We calculated the surface energy, work function and density of states near the Fermi level of 16 films that contain copper with PBE in SIESTA. The table gives the values.

```json
[
  {"crystal": "CuAuSnBi(11-20)", "crystal structure": "P3m1", "film": "4.4 Å", "surface energy (J/m²)": 0.6, "work function (eV)": 4.2, "DOS within 0.2 eV of the Fermi level (states/eV per atom)": 0.4},
  {"crystal": "Cu2AuPdSn2(100)", "crystal structure": "I4mm", "film": "8.0 Å", "surface energy (J/m²)": 1.0, "work function (eV)": 4.3, "DOS within 0.2 eV of the Fermi level (states/eV per atom)": 0.4},
  {"crystal": "Al2NiCu(110)", "crystal structure": "P4/mmm", "film": "8.3 Å", "surface energy (J/m²)": 1.5, "work function (eV)": 4.5, "DOS within 0.2 eV of the Fermi level (states/eV per atom)": 0.4},
  {"crystal": "Al6Co2CuIr3(10-10)", "crystal structure": "P-3m1", "film": "7.3 Å", "surface energy (J/m²)": 2.2, "work function (eV)": 4.4, "DOS within 0.2 eV of the Fermi level (states/eV per atom)": 0.5},
  {"crystal": "SrCu2O3(100)", "crystal structure": "Pmmn", "film": "9.9 Å", "surface energy (J/m²)": 0.9, "work function (eV)": 4.1, "DOS within 0.2 eV of the Fermi level (states/eV per atom)": 0.5},
  {"crystal": "FeCu3(110)", "crystal structure": "P4/mmm", "film": "3.6 Å", "surface energy (J/m²)": 1.9, "work function (eV)": 4.4, "DOS within 0.2 eV of the Fermi level (states/eV per atom)": 0.6},
  {"crystal": "Al4CuIr(11-20)", "crystal structure": "R-3m", "film": "4.1 Å", "surface energy (J/m²)": 1.5, "work function (eV)": 4.2, "DOS within 0.2 eV of the Fermi level (states/eV per atom)": 0.7},
  {"crystal": "CoCu2Ag(110)", "crystal structure": "P4/mmm", "film": "7.6 Å", "surface energy (J/m²)": 1.5, "work function (eV)": 4.1, "DOS within 0.2 eV of the Fermi level (states/eV per atom)": 0.7},
  {"crystal": "Cu3Pd2(10-11)", "crystal structure": "R-3m", "film": "9.3 Å", "surface energy (J/m²)": 1.7, "work function (eV)": 4.6, "DOS within 0.2 eV of the Fermi level (states/eV per atom)": 0.7},
  {"crystal": "BaCoCuAs2(100)", "crystal structure": "I-4m2", "film": "8.3 Å", "surface energy (J/m²)": 0.8, "work function (eV)": 3.4, "DOS within 0.2 eV of the Fermi level (states/eV per atom)": 0.7},
  {"crystal": "MnCu(11-20)", "crystal structure": "R-3m", "film": "7.7 Å", "surface energy (J/m²)": 1.8, "work function (eV)": 3.6, "DOS within 0.2 eV of the Fermi level (states/eV per atom)": 0.8},
  {"crystal": "CuPt(10-10)", "crystal structure": "R-3m", "film": "5.5 Å", "surface energy (J/m²)": 2.0, "work function (eV)": 5.0, "DOS within 0.2 eV of the Fermi level (states/eV per atom)": 0.8},
  {"crystal": "Zr2CuOs(110)", "crystal structure": "P4/mmm", "film": "4.6 Å", "surface energy (J/m²)": 1.8, "work function (eV)": 3.2, "DOS within 0.2 eV of the Fermi level (states/eV per atom)": 0.9},
  {"crystal": "Cu2Ru(001)", "crystal structure": "I4/mmm", "film": "17.5 Å", "surface energy (J/m²)": 2.0, "work function (eV)": 4.4, "DOS within 0.2 eV of the Fermi level (states/eV per atom)": 0.9},
  {"crystal": "ZnCuSe2(11-20)", "crystal structure": "R3m", "film": "5.9 Å", "surface energy (J/m²)": 0.5, "work function (eV)": 5.7, "DOS within 0.2 eV of the Fermi level (states/eV per atom)": 1.0},
  {"crystal": "CuRu3(11-20)", "crystal structure": "P-6m2", "film": "6.8 Å", "surface energy (J/m²)": 3.0, "work function (eV)": 4.2, "DOS within 0.2 eV of the Fermi level (states/eV per atom)": 1.2}
]
```

Within this set, knowing the work function of a crystal said little about its surface energy. The work function ranged from 3.2 eV for Zr2CuOs(110) to 5.7 eV for ZnCuSe2(11-20), so these two crystals had the smallest and the largest work function in the set.